The values below were calculated, not measured. They cover minimum direct gap and ionisation energy for 12 films with (100) faces and were obtained with PBE in GPAW.

```
crystal          crystal structure             film  minimum direct gap (eV)  ionisation energy (eV)
LiBeAs(100)                 P4/nmm            9.4 Å                     1.40                   4.215
In3SbAsP(100)                 Imm2            8.9 Å                     0.57                   4.696
MgGeN2(100)                 Pna2_1           11.1 Å                     1.34                   4.820
Si2GeC(100)                 Pmn2_1           10.0 Å                     0.59                   4.839
Ge3Sn(100)                  Pmn2_1  6.3 Å, H-capped                     1.76                   4.993
Mg2ZnO3(100)                  C2/m           12.8 Å                     2.54                   5.167
Al2Ga3AsP4(100)               Imm2            5.9 Å                     0.76                   5.386
MgZnO2(100)                   Ama2           11.5 Å                     1.85                   5.587
Al3B2P5(100)                  Imm2            3.6 Å                     1.84                   5.636
Sr2HfSnO6(100)                I4/m           11.5 Å                     2.69                   6.002
CaCdF4(100)                   Pmmn            3.9 Å                     4.11                   7.443
SiO2(100)                   Pna2_1            5.1 Å                     5.50                   8.359
```

- In most pairs of crystals, the one with the larger minimum direct gap also had the higher ionisation energy.
- The comparison of LiBeAs(100) with Si2GeC(100) ran the other way. With 1.40 eV against 0.59 eV, LiBeAs(100) had the larger minimum direct gap, yet its ionisation energy of 4.215 eV was lower than the 4.839 eV of Si2GeC(100).
- Crystals that contain oxygen, 4 in all, averaged 3.15 eV in minimum direct gap, against 1.55 eV for the remaining ones.